I calculated the maximum zone-centre phonon frequency without LO shift and static permittivity of 8 crystals of space group R3m that contain carbon with r2SCAN, using the unnamed code, and the table lists the results.

```
crystal,"max. phonon at Γ, no LO shift (cm⁻¹)",static relative permittivity
ZrSiC2,776.73,18.3
TiSiC2,767.12,18.0
HfSiC2,789.00,15.3
GeC,787.29,10.5
SiC,945.31,9.9
AgCSN,2204.11,6.3
CuCSN,2200.47,5.3
LiCSN,2211.11,3.9
```

The static permittivity ranges from 3.9 for LiCSN to 18.3 for ZrSiC2. A higher maximum zone-centre phonon frequency without LO shift mostly goes with a lower static permittivity in this table. The static permittivity of ZrSiC2 is higher than that of TiSiC2 (18.3 against 18.0), even though ZrSiC2 has the higher maximum zone-centre phonon frequency without LO shift (776.73 cm⁻¹ against 767.12 cm⁻¹).